Crystals of space group P312 that contain oxygen: calculated band gap and lattice parameter a

Calculations with VASP 6.6.1 at the PBE level yielded the band gap and lattice parameter a reported below for 13 crystals of space group P312 that contain oxygen.

```
crystal    band gap (eV)  a (Å)
Si3GeO8              4.2   5.13
YTiSO6               0.0   4.97
LaHfTaO6             4.2   5.41
LuTiSeO6             0.0   5.09
LaTiBiO6             1.6   5.41
LaZrTaO6             4.1   5.44
LuTiSO6              0.0   4.95
LaTiTaO6             3.4   5.25
HgSbAsO6             0.4   5.17
AlInCu2O4            0.8   5.40
CaMoGeO6             1.9   5.11
PbSbPO6              2.4   5.03
ScTiSO6              0.0   4.91
```

The largest lattice parameter a in the table is found for LaZrTaO6, at 5.44 Å, and the smallest for ScTiSO6, at 4.91 Å. In general, a larger band gap goes along with a larger lattice parameter a in this set. For Si3GeO8 and LaTiBiO6 the tendency does not hold. With 4.2 eV, the band gap of Si3GeO8 is larger than the 1.6 eV of LaTiBiO6, yet its lattice parameter a, 5.13 Å, is smaller than 5.41 Å.